We calculate the density and longitudinal speed of sound of 6 crystals that contain titanium with PBEsol, using Quantum ESPRESSO 7.5, and collect the results in the table below.

```
crystal,structure,density (g/cm³),longitudinal speed of sound (km/s)
TiNbRu2,Heusler,9.6,5.979
Sc3TiRu4,Im-3m,7.9,5.904
Ti2SiSnO8,Pmmm,5.0,8.693
TiAl,NiAs type,3.8,6.678
TiNbN2,P4/mmm,7.0,8.845
TiSi2C3,I-4m2,3.5,9.439
```

The longitudinal speed of sound and the density mostly move in opposite directions: where the longitudinal speed of sound is higher, the density is usually lower. The tendency breaks for TiNbN2 and TiAl. With 8.845 km/s against 6.678 km/s, the longitudinal speed of sound of TiNbN2 is higher, yet its density (7.0 g/cm³) is higher than that of TiAl (3.8 g/cm³).